## Calculated band gap and maximum atomic spin moment of crystals that contain copper

For 10 crystals that contain copper, the table reports the band gap and maximum atomic spin moment as calculated with HSE03 in VASP. A separate method, PBEsol, supplies the relaxed crystal structures used here. The mean atomic mass listed here derives from the formula and needs no calculation.

| crystal | structure | band gap (eV) | mean atomic mass (u) | max. spin moment of an atom (μB) |
|---|---|---|---|---|
| GaCuSn2O6 | Pmm2 | 0.00 | 46.67 | 0.1 |
| InCuSn2O6 | Pmm2 | 0.00 | 51.18 | 0.1 |
| AlCuSn2O6 | Pmm2 | 0.00 | 42.39 | 0.1 |
| CrCuTe2 | P-3m1 | 0.00 | 92.69 | 3.5 |
| V2CuS4 | spinel | 0.00 | 41.95 | 1.6 |
| FeCu2SnS4 | Fmm2 | 1.00 | 53.74 | 3.4 |
| VMnCuO4 | Cmcm | 1.66 | 33.35 | 4.5 |
| CuH4Cl2O2 | C2/m | 2.78 | 18.94 | 0.7 |
| CuH2SO5 | P-1 | 3.59 | 19.74 | 0.8 |
| ZnCuH4S2O10 | P-1 | 3.68 | 19.84 | 0.8 |

The mean maximum atomic spin moment is 1.0 μB for the 7 crystals that contain oxygen and 2.8 μB for all other entries. The table reveals no clear link between the band gap and the maximum atomic spin moment.